This table covers density and volume per atom for 16 crystals that contain germanium. The numbers come from calculations. They were run in VASP with PBEsol. The atomic mass values are not results of the calculations. They follow from the composition in the formula.

| crystal | density (g/cm³) | volume per atom (Å³) | mean atomic mass (u) |
|---|---|---|---|
| Pt6SiGe2 (P-6) | 16.6 | 14.96 | 149 |
| Pt8SiGe3 (I4/mmm) | 15.5 | 16.14 | 151 |
| Ta4Ge3C (Pm) | 12.4 | 15.93 | 119 |
| PtGe2 (Cmce) | 10.9 | 17.29 | 113 |
| Ta3Si2Ge4 (C222) | 10.7 | 15.32 | 99 |
| Mn3Fe3GeSn (P-6m2) | 8.8 | 12.31 | 65 |
| FeNiGe2 (P6/mmm) | 7.8 | 13.76 | 65 |
| FeGe (P6/mmm) | 7.7 | 13.79 | 64 |
| TiCo6Si3Ge3 (P-6m2) | 7.5 | 11.91 | 54 |
| Ti5Ge3 (P6_3/mcm) | 6.1 | 15.67 | 57 |
| HfTi2GeO8 (P2) | 5.6 | 11.79 | 40 |
| Cd2Ge2N3Cl3 (R3) | 5.2 | 16.50 | 52 |
| Ti3GeSnC3 (Pm) | 5.1 | 15.15 | 46 |
| Si4Ge3Sn2C3 (Cm) | 5.0 | 16.72 | 50 |
| Si3Ge3C2 (P3m1) | 4.5 | 15.07 | 41 |
| Si4Ge3C (P-43m) | 4.0 | 17.93 | 43 |

- There is no clear trend between the density and the volume per atom. High and low values are mixed.
- Density is the mean atomic mass divided by the volume per atom. With mass in u and volume in Å³, multiply by 1.6605 to get g/cm³.
- Si4Ge3C has the largest volume per atom in the table, at 17.93 Å³. HfTi2GeO8 has the smallest, at 11.79 Å³.
- Split the table into two groups. The 3 crystals that contain iron have a mean volume per atom of 13.29 Å³. The rest average 15.41 Å³.